**Calculated density and lattice parameter a of crystals of space group P6_3/mmc that contain germanium**

The values of density and lattice parameter a in this table are calculated, not measured. They come from PBEsol runs in ABINIT for 7 crystals of space group P6_3/mmc that contain germanium. The mean atomic mass needs no calculation. The formula fixes it.

| crystal | density (g/cm³) | mean atomic mass (u) | a (Å) |
|---|---|---|---|
| Ge | 5.283 | 72.63 | 4.000 |
| Ti2InGe | 6.235 | 70.80 | 3.457 |
| Mo2GeC | 8.795 | 69.14 | 3.104 |
| Cr2GeC | 7.230 | 47.16 | 2.901 |
| Ti2GeC | 5.756 | 45.09 | 3.054 |
| Al2GeC | 4.389 | 34.65 | 3.084 |
| Li2GeC | 3.261 | 24.63 | 2.720 |

In this table, the mean atomic mass tends to be higher where the lattice parameter a is larger. Compare Al2GeC with Cr2GeC. The lattice parameter a of Al2GeC is larger, at 3.084 Å versus 2.901 Å. Its mean atomic mass, at 34.65 u versus 47.16 u, is lower all the same. The largest lattice parameter a here is 4.000 Å, for Ge. The smallest is 2.720 Å, for Li2GeC.